## Table: band gaps of crystals that contain lutetium

The table lists band gaps for 6 crystals that contain lutetium, calculated with WC in ABINIT. Structures were relaxed beforehand with r2SCAN. The mean atomic mass is not a calculated result. It follows from the formula.

| crystal | mean atomic mass (u) | band gap (eV) |
|---|---|---|
| LuBO3 (R-3c) | 46.8 | 4.979 |
| LuGaO3 (C2/m) | 58.5 | 3.140 |
| LuGaO3 (R3m) | 58.5 | 1.299 |
| Lu2MgO4 (I4/mmm) | 62.6 | 3.205 |
| LuN (rock salt) | 94.5 | 0.000 |
| LuAgSi (P-62m) | 103.6 | 0.000 |

As a rule, though not without exceptions, a crystal with a larger band gap has a lower mean atomic mass. Not every pair follows this. For Lu2MgO4 the band gap is 3.205 eV, for LuGaO3 (R3m) it is 1.299 eV, yet the mean atomic mass of Lu2MgO4, at 62.6 u, is higher than the 58.5 u of LuGaO3 (R3m).